Below are formation energy and volume per atom of 17 crystals of space group P3m1, calculated with PBEsol using VASP 6.6.1. Some of these crystals exist only on paper, and calculations of this kind can't show which of them can be made.

```
crystal      formation energy (eV/atom)  volume per atom (Å³)
MgHgTeSe                         −0.529                  30.9
Ga8Sb7P                          −0.124                  27.3
Mg2Zn3CdSe6                      −0.810                  24.6
Zn2HgTeS2                        −0.412                  23.8
MgZn3Se4                         −0.790                  23.3
CdSnSeS                          −0.466                  23.0
MgBeSe2                          −0.905                  21.3
AlGa7P8                          −0.418                  20.1
InNi2AgBi                        −0.011                  17.7
SnPbC2                            1.113                  17.0
Al4SbAsN2                        −0.548                  15.8
CoNiPtSi6                        −0.517                  13.8
VMnAsP                           −0.551                  13.4
ScAlBiN3                         −0.723                  11.9
HfMoN2                           −1.056                  10.7
VSi4C5                           −0.117                  10.5
GaB2N3                           −0.754                   7.6
```

SnPbC2 tops the table in formation energy with 1.113 eV/atom, while HfMoN2 sits at the bottom with −1.056 eV/atom. There is no clear relation between the formation energy and the volume per atom in this table.